10 crystals that contain selenium were calculated with SCAN in VASP 6.6.1. The table gives their band gaps. Geometry relaxation was done separately, with r2SCAN+rVV10. The mean atomic mass is derived from the composition alone, not from the calculations.

| crystal | structure | mean atomic mass (u) | band gap (eV) |
|---|---|---|---|
| Ga2Se3 | Pnma | 75.27 | 1.466 |
| WMoSn2Se8 | Imm2 | 95.75 | 0.000 |
| Mo4Te4Se3S | Cm | 96.93 | 0.687 |
| ZrHfSe4 | P2/m | 97.60 | 0.656 |
| PtMoSe4 | C2/m | 101.15 | 0.000 |
| HfTiTe2Se2 | P3m1 | 106.58 | 0.000 |
| HfMoTe2Se2 | P3m1 | 114.60 | 0.000 |
| W2Mo2Te5Se2S | Cm | 115.63 | 0.856 |
| CdPbSe2 | P-6m2 | 119.39 | 0.000 |
| Pb2TeSe | Pmn2_1 | 155.24 | 0.675 |

Similar band gap does not mean similar mean atomic mass: Mo4Te4Se3S and Pb2TeSe have 0.687 eV and 0.675 eV, yet 96.93 u and 155.24 u. Band gap and mean atomic mass look unrelated across these entries. The calculations leave open whether all of these crystals can be made. A few exist only on paper.